# Calculated defect formation energy, outward shift of the neighbours and maximum shift of a host atom for a set of hafnium vacancies

I calculated the defect formation energy, outward shift of the neighbours and maximum shift of a host atom of 10 hafnium vacancies with PBE in Quantum ESPRESSO. The results are in the table.

```
crystal	crystal structure	defect	defect formation energy (eV)	mean outward shift of neighbours (Å)	max. shift of a host atom (Å)
BaHf2PbO6	Pmm2	Hf vacancy, cell of 29 atoms	14.7	0.12	0.98
ZrHf3O8	Pmm2	Hf vacancy (site 1 of 2), cell of 23 atoms	16.1	0.18	0.77
Hf2SiGeO8	I-4	Hf vacancy (site 1 of 2), cell of 23 atoms	16.4	0.20	0.46
Hf2TiVO8	P2/m	Hf vacancy, cell of 23 atoms	12.0	0.15	0.23
Hf2Ti2CN3	Pmm2	Hf vacancy (site 1 of 2), cell of 31 atoms	4.4	0.06	0.16
Zr2HfCN2	P3m1	Hf vacancy, cell of 23 atoms	5.1	0.11	0.14
Hf5SiN8	F-43m	Hf vacancy (4-fold site), cell of 27 atoms	11.9	0.12	0.12
Zr4Hf3Sn	Pmm2	Hf vacancy (site 3 of 3), cell of 31 atoms	2.5	-0.01	0.10
HfC	I4/mmm	Hf vacancy, −0.8% biaxial strain in the (001) plane, cell of 31 atoms	7.0	0.09	0.10
HfNbN2	P-6m2	Hf vacancy, cell of 35 atoms	1.3	0.07	0.08
```

Of the crystals in the table, the Hf vacancy in Hf2SiGeO8 has the largest outward shift of the neighbours, 0.20 Å, and the Hf vacancy in Zr4Hf3Sn the smallest outward shift of the neighbours, -0.01 Å. In most cases, the crystal with the larger outward shift of the neighbours also has the higher defect formation energy. The Hf vacancy in Hf2TiVO8 and the Hf vacancy in BaHf2PbO6 go against this. The outward shift of the neighbours of the Hf vacancy in Hf2TiVO8 is larger (0.15 Å against 0.12 Å), but its defect formation energy is lower (12.0 eV against 14.7 eV). Split the table by whether the crystals contain oxygen: the 4 that do average 0.16 Å in outward shift of the neighbours, the others 0.07 Å.